**Poisson's ratio and mean nearest-neighbour distance of crystals of space group Pm-3m**

The table lists Poisson's ratio and mean nearest-neighbour distance for 16 crystals of space group Pm-3m, calculated with SevenNet-0 in SevenNet 0.13.0.

\begin{tabular}{lrr}
\hline
crystal & Poisson's ratio & mean nearest-neighbour distance (Å) \\
\hline
Pd3PtSi8 & 0.424 & 2.524 \\
Mn4Co8Pb3Sb & 0.418 & 2.606 \\
Mg3GaN & 0.339 & 2.353 \\
Nb3VC4 & 0.330 & 2.221 \\
Ba3GeO & 0.307 & 2.963 \\
Gd3ZnC & 0.305 & 2.670 \\
Pb4SeS3 & 0.302 & 3.031 \\
Bi & 0.294 & 3.279 \\
SrSn3Te4 & 0.285 & 3.279 \\
Li3IrN & 0.280 & 2.093 \\
Sb & 0.277 & 3.107 \\
Ca3MgSe4 & 0.274 & 2.929 \\
Sn4AsP3 & 0.264 & 2.818 \\
Sc3AlN4 & 0.261 & 2.211 \\
Ca3SnO & 0.260 & 2.622 \\
Zr3VC4 & 0.256 & 2.311 \\
\hline
\end{tabular}

The Poisson's ratio is highest for Pd3PtSi8, at 0.424, and lowest for Zr3VC4, at 0.256. The mean nearest-neighbour distance and the Poisson's ratio show no clear relation in this table. With almost equal mean nearest-neighbour distance, 2.353 Å for Mg3GaN and 2.311 Å for Zr3VC4, the two differ clearly in Poisson's ratio: 0.339 against 0.256.